### Crystals of space group R-3m: density, minimum direct gap and volume per atom

Values of density, minimum direct gap and volume per atom for 6 crystals of space group R-3m are given below. They were calculated with CP2K at the PBE level. Mean atomic masses are given from the formula and are not calculation results.

| crystal | density (g/cm³) | minimum direct gap (eV) | mean atomic mass (u) | volume per atom (Å³) |
|---|---|---|---|---|
| NaLuS2 | 4.9 | 3.35 | 65.52 | 22.048 |
| NaTaN2 | 8.0 | 2.05 | 57.99 | 12.067 |
| SrZrN2 | 5.8 | 0.73 | 51.71 | 14.911 |
| NaLaO2 | 4.8 | 4.08 | 48.47 | 16.669 |
| LiGaO2 | 4.8 | 3.80 | 27.17 | 9.303 |
| Na2Li2SeO | 2.4 | 1.10 | 25.81 | 18.204 |

For NaTaN2 the density is 8.0 g/cm³, the highest value here. For Na2Li2SeO it is 2.4 g/cm³, the lowest value. Crystals with a higher density mostly have a higher mean atomic mass as well.

Compare NaTaN2 with NaLuS2. The density is 8.0 g/cm³ for NaTaN2 and 4.9 g/cm³ for NaLuS2. The mean atomic mass is 57.99 u for NaTaN2 and 65.52 u for NaLuS2, so NaTaN2 has the lower mean atomic mass despite its higher density. The volume per atom of NaLuS2 is 22.048 Å³, against 12.067 Å³ for NaTaN2. This explains why NaLuS2 is less dense despite its heavier atoms. Density is mean atomic mass over volume per atom. Splitting the table, the 3 crystals that contain oxygen average 4.0 g/cm³ in density. The others average 6.2 g/cm³.